This entry covers 6 crystals that contain nitrogen. Their volume per atom, formation energy and density come from r2SCAN+D3(BJ)-ATM calculations run in the unnamed code. The mean atomic mass in the table is not a calculated result. It follows directly from the formula.

```
crystal          volume per atom (Å³)  formation energy (eV/atom)  mean atomic mass (u)  density (g/cm³)
ZrTiN2 (Cm)                    10.755                      −1.949                  41.8            6.450
ZrTiN2 (C2)                    10.786                      −1.941                  41.8            6.432
VMoN2 (P-6m2)                   9.252                      −0.944                  43.7            7.848
H3C4S2NO (P-1)                 12.344                      −0.205                  13.2            1.776
H3Se2C4NO (P-1)                13.219                      −0.100                  21.7            2.729
Te2H3C4NO (P-1)                14.715                      −0.001                  30.6            3.450
```

- Of all the crystals listed, Te2H3C4NO comes out with the highest formation energy (−0.001 eV/atom), while ZrTiN2 (Cm) has the lowest (−1.949 eV/atom).
- A larger volume per atom tends to come with a higher formation energy in this table.
- ZrTiN2 (Cm) and VMoN2 go against this: ZrTiN2 (Cm) has a volume per atom of 10.755 Å³ and VMoN2 one of 9.252 Å³, but the formation energy is −1.949 eV/atom for ZrTiN2 (Cm) and −0.944 eV/atom for VMoN2, so that of ZrTiN2 (Cm) is lower.
- The 3 crystals that contain oxygen have a mean formation energy of −0.102 eV/atom, the others one of −1.611 eV/atom.